On the effective hole mass and volume per atom of crystals that contain zirconium

The effective hole mass and volume per atom of 8 crystals that contain zirconium were calculated with PBEsol by means of VASP. The values are reported in the table below.

| crystal | structure | hole mass (mₑ) | volume per atom (Å³) |
|---|---|---|---|
| ZrSiO4 | Cmmm | 1.68 | 10.3 |
| Zr2HfSiO8 | Pm | 2.02 | 11.4 |
| La4Zr3O12 | R-3 | 1.10 | 13.5 |
| Ba2ZrHf2TiPb2O12 | Fmmm | 0.55 | 13.7 |
| ZrHfPb2O6 | Imm2 | 0.57 | 14.3 |
| ZrSnC2 | P-4m2 | 0.56 | 16.2 |
| Zr3HfSn4S16 | P2/m | 0.64 | 23.0 |
| Ba2ZrHfS6 | P2_1/c | 0.34 | 24.0 |

- The effective hole mass tends to be smaller where the volume per atom is larger.
- An exception is provided by Zr3HfSn4S16 and Ba2ZrHf2TiPb2O12. The volume per atom is larger for Zr3HfSn4S16, at 23.0 Å³ compared with 13.7 Å³, yet the effective hole mass of Zr3HfSn4S16 is larger, at 0.64 mₑ compared with 0.55 mₑ.
- Of all entries, the volume per atom of Ba2ZrHfS6 is the largest, with 24.0 Å³. The volume per atom of ZrSiO4 is the smallest, with 10.3 Å³.